The table lists mean nearest-neighbour distance and shear modulus for 11 crystals of space group P6/mmm. All values were calculated with PBEsol in VASP 6.6.1.

| crystal | mean nearest-neighbour distance (Å) | shear modulus (GPa) |
|---|---|---|
| HfTi3B8 | 1.9546 | 262.22 |
| YC2 | 1.9866 | 122.40 |
| Mg3TiB8 | 1.9889 | 151.52 |
| HfNb3B8 | 2.0055 | 228.18 |
| MgSc3B8 | 2.0315 | 182.04 |
| YH2Cl | 2.2987 | 23.27 |
| LaH2F | 2.3471 | 22.48 |
| CaPt5 | 2.7297 | 84.48 |
| LaPd5 | 2.7300 | 54.03 |
| LaGa2 | 2.7443 | 56.61 |
| SrAl2 | 2.9106 | 26.87 |

The shear modulus is highest for HfTi3B8 and lowest for LaH2F, at 262.22 GPa and 22.48 GPa respectively. Crystals with a higher shear modulus mostly have a smaller mean nearest-neighbour distance. Compare LaGa2 with YH2Cl. LaGa2 has the higher shear modulus, 56.61 GPa against 23.27 GPa, and still its mean nearest-neighbour distance of 2.7443 Å is larger than the 2.2987 Å of YH2Cl. The 4 crystals that contain boron have a mean shear modulus of 205.99 GPa, the others one of 55.73 GPa.